### Calculated elastic constant C44 and basal-plane thermal expansion coefficient at 300 K of crystals of space group P-3m1 that contain carbon

The following table gives the elastic constant C44 and basal-plane thermal expansion coefficient at 300 K of 11 crystals of space group P-3m1 that contain carbon. Every value in it was calculated with PET-OMAD-S in UPET 0.3.1.

```
crystal,C44 (GPa),basal-plane thermal expansion coefficient at 300 K (×10⁻⁶/K)
Rb2PdC2,4.8,36
Hf2TiC2N,195.5,6
TaMoC2,223.7,8
TaNbC2,155.1,9
Cs2PtC2,3.3,42
Hf2TiC3,184.3,6
HfMoC2,147.9,12
K2PdC2,5.3,37
VMoC2,233.8,8
Cs2PdC2,3.0,41
HfTaC2,117.2,5
```

Where the elastic constant C44 is higher, the basal-plane thermal expansion coefficient at 300 K is mostly smaller. I would point to TaMoC2 and HfTaC2 as a case that goes against this. Although TaMoC2 has the higher elastic constant C44 (223.7 GPa, compared with 117.2 GPa), its basal-plane thermal expansion coefficient at 300 K (8 ×10⁻⁶/K) is larger than that of HfTaC2 (5 ×10⁻⁶/K). Another exception I want to point out is VMoC2 against Hf2TiC2N: VMoC2 has the higher elastic constant C44 (233.8 GPa versus 195.5 GPa), but its basal-plane thermal expansion coefficient at 300 K of 8 ×10⁻⁶/K is larger than the 6 ×10⁻⁶/K of Hf2TiC2N. Along K2PdC2 37 ×10⁻⁶/K, Rb2PdC2 36 ×10⁻⁶/K, Cs2PdC2 41 ×10⁻⁶/K, as the changing element moves down its group, the basal-plane thermal expansion coefficient at 300 K shows no steady rise or fall.